**Exercise on point defects in crystals that contain germanium: maximum shift of a host atom and outward shift of the neighbours**

Using MACE at the MACE-MPA-0 level, we computed the maximum shift of a host atom and outward shift of the neighbours of 9 point defects in crystals that contain germanium. The table collects these results.

```
crystal,crystal structure,defect,max. shift of a host atom (Å),mean outward shift of neighbours (Å)
Ta5Ge3,I4/mcm,"Ta vacancy (11-fold site), cell of 31 atoms",0.29,-0.039
Co2Ni2SiGe,Pm,"Co-on-Ge antisite (next to 6 Co and 4 Ni), cell of 24 atoms",0.07,-0.017
Mo3Si5Ge,Fmm2,"Si vacancy (next to 3 Ge, 5 Mo and 2 Si), cell of 26 atoms",0.15,-0.010
Si2GeN4,I-42d,"Ge-on-Si antisite, cell of 28 atoms",0.09,0.091
Hf2GeSnO8,Immm,"O vacancy (next to 2 Hf and 1 Sn), cell of 35 atoms",0.57,-0.053
CoNi3SiGe3,Pm,"Si-on-Ni antisite (next to 2 Co, 4 Ge, 2 Ni and 2 Si), cell of 32 atoms",0.21,0.034
SiGe,Cm,"Ge vacancy (site 3 of 3), cell of 31 atoms",0.43,-0.278
Si5Ge,C2/m,"Si vacancy (site 1 of 3), cell of 35 atoms",0.33,-0.232
Hf3Ge2,P4/mbm,"Hf vacancy (6-fold site), cell of 29 atoms",0.16,-0.074
```

Of the crystals in the table, the O vacancy in Hf2GeSnO8 has the largest maximum shift of a host atom, 0.57 Å, and the Co-on-Ge antisite in Co2Ni2SiGe has the smallest, 0.07 Å. Compare the outward shift of the neighbours with the maximum shift of a host atom: where the first is larger, the second is usually smaller. A counterexample is found in the Ta vacancy in Ta5Ge3 and the Hf vacancy in Hf3Ge2: -0.039 Å against -0.074 Å in outward shift of the neighbours, so the Ta vacancy in Ta5Ge3 has the larger outward shift of the neighbours, but 0.29 Å against 0.16 Å in maximum shift of a host atom, so its maximum shift of a host atom is larger.